**Calculated elastic constant C11, transverse speed of sound and shear modulus, crystals of three elements**

Below are elastic constant C11, transverse speed of sound and shear modulus for 17 crystals of three elements. All numbers come from our own PBEsol calculations in the unnamed plane-wave code.

```
crystal   structure  C11 (GPa)  transverse speed of sound (km/s)  shear modulus (GPa)
TiWC           P3m1        475                               3.4                  125
Ga2SiS        I-42d         99                               3.1                   37
La2ReO5        P4/n        238                               2.7                   57
Cu6RhIr       P-6m2        258                               1.8                   39
NbRuN        P4/nmm        508                               4.0                  155
Al10WMo        P312        250                               4.5                  102
YNi2Si2      I4/mmm        250                               3.5                   75
ZnAl2Te4      P-42m         56                               2.1                   22
VWN2          P-6m2        710                               4.6                  246
ScGaO3          R3c        329                               3.9                   78
Ta2BP          R-3m        386                               3.3                  132
Zr3HfN4       P-6m2        516                               4.3                  165
AgPN2         I-42d        298                               3.6                   83
MnCo5Pd2     I4/mmm        370                               3.2                  100
HfV2C3        P-3m1        552                               4.9                  209
Cs2ZrI6       Fm-3m         16                               1.1                    6
Ti2MoGe2     P4/mbm        279                               3.5                   91
```

The elastic constant C11 and the shear modulus tend to rise together here: a higher elastic constant C11 usually comes with a higher shear modulus. Compare ScGaO3 with Al10WMo: the elastic constant C11 of ScGaO3 is higher (329 GPa against 250 GPa), and still its shear modulus is lower, at 78 GPa against 102 GPa. Among these crystals, 4 contain nitrogen. Their shear modulus averages 162 GPa, while the rest average 83 GPa.